For 7 crystals of space group Imm2 that contain sulfur, the band gap and lattice parameter a listed here were calculated with PBE+D3(BJ), using SIESTA 5.4.2. Calculations with PBE+D3(BJ) usually give band gaps smaller than those measured.

| crystal | band gap (eV) | a (Å) |
|---|---|---|
| Hg7Se6S | 0.00 | 4.36 |
| Ag2Bi2SO3 | 0.32 | 4.62 |
| Cd7Se6S | 0.73 | 4.31 |
| Li2Bi2SO3 | 1.44 | 4.59 |
| Zn7Se6S | 1.47 | 4.00 |
| Na2Bi2SO3 | 1.56 | 4.74 |
| Mg7Se6S | 2.73 | 4.18 |

Here the lattice parameter a and the band gap appear to vary independently of each other. In the series Zn7Se6S 1.47 eV, Cd7Se6S 0.73 eV, Hg7Se6S 0.00 eV, the band gap decreases steadily from one member to the next.